**Results for films that contain gallium: ionisation energy, electron affinity, band gap and mean nearest-neighbour distance**

For 14 films that contain gallium I calculated the ionisation energy, electron affinity, band gap and mean nearest-neighbour distance with PBEsol, using the unnamed code. The results are in the table.

```
crystal            crystal structure                    film  ionisation energy (eV)  electron affinity (eV)  band gap (eV)  mean nearest-neighbour distance (Å)
MgGaInO4(11-20)                  R3m                   8.4 Å                    6.03                    4.20          1.823                                 1.96
ScAlGaN3(11-20)                 P3m1                   6.4 Å                    4.69                    2.74          1.951                                 1.89
Ga3AlN4(010)                      Cm                   4.7 Å                    5.59                    4.12          1.471                                 1.85
GaN(11-20)                  wurtzite                   4.8 Å                    5.66                    4.35          1.311                                 1.87
TaGaO4(010)                     P2/c                  11.2 Å                    7.55                    4.38          3.177                                 1.90
GaAgBrN(11-20)                   R3m                   5.0 Å                    5.52                    4.84          0.679                                 2.08
Ga2BSbAs2(11-20)                P3m1                   3.9 Å                    5.14                    3.91          1.225                                 2.23
ScGaN2(10-10)                   R-3m                   5.4 Å                    3.57                    2.66          0.905                                 1.93
AlGa3As2P2(010)                   Cm                   9.8 Å                    5.22                    4.46          0.764                                 2.36
GaInTe5(100)                     I-4                  15.9 Å                    5.38                    4.48          0.903                                 2.70
AlGa3P2N2(010)                    Cm                   7.0 Å                    5.47                    3.82          1.648                                 1.99
AlGaInP3(11-20)                 P3m1                   9.9 Å                    5.40                    4.43          0.969                                 2.37
Al3GaIn2N6(10-10)                  –  9 Å, In at the surface                    5.20                    4.01          1.194                                 1.93
GaInAs2(11-20)                   R3m                   6.2 Å                    4.98                    4.70          0.283                                 2.49
```

Crystals with a larger band gap mostly had a smaller mean nearest-neighbour distance. One exception was MgGaInO4(11-20): its band gap was larger than that of GaN(11-20) (1.823 eV against 1.311 eV), yet its mean nearest-neighbour distance was larger (1.96 Å against 1.87 Å). I found a further exception in TaGaO4(010) compared with Ga3AlN4(010). The band gap of TaGaO4(010) was larger (3.177 eV vs. 1.471 eV), but the mean nearest-neighbour distance of TaGaO4(010) was larger (1.90 Å vs. 1.85 Å). ScGaN2(10-10) and GaInTe5(100) had nearly the same band gap (0.905 eV and 0.903 eV) but clearly different mean nearest-neighbour distance: 1.93 Å against 2.70 Å.